11 point defects in crystals that contain nitrogen are listed below with their density of states near the Fermi level and distance to the site's neighbours. All values were calculated with PBEsol in VASP 6.6.1.

```
crystal    crystal structure                                              defect  DOS within 0.4 eV of the Fermi level (states/eV per atom)  mean distance to neighbours (Å)
Nb2N                   P-31m                           S-doped, cell of 27 atoms                                                        0.5                            2.305
Ga3PN2                P6_3mc                                             8.33% C                                                        0.1                            1.986
TaMoN2                 P-6m2                          Ti-doped, cell of 36 atoms                                                        0.4                            2.184
Ti6CN5                  P2/m                                               20% P                                                        0.4                            2.351
TaNb3C2N2                 Pm                                             12.5% B                                                        0.5                            2.260
TiCrN2                P4/mmm                          Co-doped, cell of 32 atoms                                                        0.4                            2.116
ZrN                     Cmcm  12.5% C, −1.5% biaxial strain in the (11-20) plane                                                        0.2                            2.265
TaWN2                   Pmm2                                              25% Sb                                                        0.3                            2.384
HfTi3N4                 Cmmm     8.33% Zr, +1% biaxial strain in the (001) plane                                                        0.4                            2.187
CrW4N5                  Amm2                                               20% O                                                        0.5                            2.227
Zr3HfN4                 C2/m                                               25% C                                                        0.3                            2.275
```

The distance to the site's neighbours and the density of states near the Fermi level show no consistent connection here. Range of the distance to the site's neighbours: from 1.986 Å for Ga3PN2 with 8.33% C to 2.384 Å for TaWN2 with 25% Sb.